We report the band gaps of 12 crystals that contain gallium, calculated at the WC level with PySCF. Prior to these calculations, the geometries were relaxed using PBEsol. The formula alone determines the mean atomic mass listed in the table.

```
crystal,structure,band gap (eV),mean atomic mass (u)
MnGaPd2,Heusler,0.0,84.4
Nb3Ga,Pm-3n,0.0,87.1
GaIn3N4,P-43m,0.0,58.8
Nb6GaSn,Pm-3,0.0,93.2
AlGaBi2,P3m1,0.0,128.7
AlGa7As8,P-4m2,0.5,69.7
Al2Ga2InAs3P2,Pm,0.7,59.5
Ga3As2P,Imm2,0.8,65.0
GaN,zinc blende,1.6,41.9
AlGa7N8,P-4m2,1.9,39.2
AlGaIn2O6,R3,2.0,42.2
GaAl3N4,P-43m,3.3,25.8
```

On average, band gap is 1.7 eV for the 4 crystals that contain nitrogen and 0.5 eV for the rest. A larger band gap mostly goes with a lower mean atomic mass, though not in every case. An exception is AlGa7As8, whose band gap of 0.5 eV exceeds that of GaIn3N4 (0.0 eV), yet whose mean atomic mass (69.7 u) is higher than that of GaIn3N4 (58.8 u).